Effective hole masses: calculated values for crystals that contain gallium

This table gives calculated values of the effective hole masses for 12 crystals that contain gallium, obtained with PBEsol in VASP 6.6.1. The mean atomic mass follows from the formula of each crystal and therefore does not depend on the calculations.

| crystal | structure | hole mass (mₑ) | mean atomic mass (u) |
|---|---|---|---|
| AlGa3B2N6 | Cm | 0.665 | 28 |
| GaCuSi2O6 | C2/c | 4.913 | 29 |
| Y3Al4GaO12 | R3 | 1.701 | 32 |
| Sc4GaN5 | C2/m | 0.427 | 32 |
| Al5Ga5C6N2 | P3m1 | 0.506 | 32 |
| AlGa2N3 | Cmc2_1 | 0.539 | 35 |
| YAlGa2N4 | R3m | 0.651 | 39 |
| AlGa4P5 | I-4m2 | 0.235 | 46 |
| AlGaIn6N8 | Cm | 0.181 | 56 |
| Al3GaInAs5 | Imm2 | 0.163 | 64 |
| Ga2Se3 | Cc | 0.280 | 75 |
| Ga3In5Se8 | C2 | 0.262 | 88 |

The effective hole mass is largest for GaCuSi2O6 (4.913 mₑ) and smallest for Al3GaInAs5 (0.163 mₑ). With some exceptions, the crystals with higher mean atomic masses are those with smaller effective hole masses. YAlGa2N4 and Sc4GaN5 run against this tendency. Although the mean atomic mass of YAlGa2N4 is higher, 39 u as against 32 u, its effective hole mass (0.651 mₑ) is larger than that of Sc4GaN5 (0.427 mₑ).